The table below lists the substitution energy and distance to the site's neighbours of 7 point defects in crystals that contain carbon, which I calculated with r2SCAN+SOC in the unnamed plane-wave code.

| crystal | crystal structure | defect | substitution energy (eV) | mean distance to neighbours (Å) |
|---|---|---|---|---|
| Nb2GaC | P6_3/mmc | Si-doped, cell of 32 atoms | 0.120 | 2.96 |
| YC2 | I4/mmm | Lu-doped, cell of 24 atoms | 0.220 | 2.59 |
| Si7C | Pmm2 | In-doped, cell of 32 atoms | 0.234 | 2.54 |
| GaMo2C | P6_3/mmc | W-doped, cell of 32 atoms | 0.453 | 2.10 |
| Sc4C3 | I-43d | Ti-doped, cell of 56 atoms | 0.523 | 2.07 |
| Sc2C | CdI2 type | W-doped, cell of 27 atoms | 1.264 | 2.03 |
| TaC | rock salt | Cd-doped, cell of 54 atoms | 4.992 | 2.33 |

Sorting the table by distance to the site's neighbours puts most crystals in roughly the reverse order by substitution energy, so a larger distance to the site's neighbours usually means a lower substitution energy. Not every crystal fits. Compared with Ti-doped Sc4C3, Cd-doped TaC has a larger distance to the site's neighbours (2.33 Å versus 2.07 Å) but a higher substitution energy (4.992 eV versus 0.523 eV).

The defect energies apply to neutral defects and to atoms exchanged with the pure elements.